The degree of spin polarisation near the Fermi level and net spin moment per atom shown here for 6 crystals of space group P-3m1 were not measured but calculated, with PBEsol as implemented in Quantum ESPRESSO. The crystal structures had been relaxed beforehand with PBE. The mean atomic mass given in the table was not a result of the calculations but followed directly from the chemical formula.

```
crystal  degree of spin polarisation (%)  mean atomic mass (u)  net moment per atom (μB)
CoAg                                  48                 83.40                      0.86
CoCu                                  40                 61.24                      0.82
Fe2TeSe                               40                 79.57                      1.14
FeCo2                                 67                 57.90                      1.98
FeNi5                                 46                 58.22                      0.43
Cr2TeSe                               49                 77.64                      1.93
```

Crystals with a larger net spin moment per atom generally also had a higher degree of spin polarisation near the Fermi level. A comparison of Fe2TeSe and FeNi5 gave a contrary result: Fe2TeSe had a larger net spin moment per atom (1.14 μB, against 0.43 μB for FeNi5), but its degree of spin polarisation near the Fermi level was lower (40 %, against 46 %).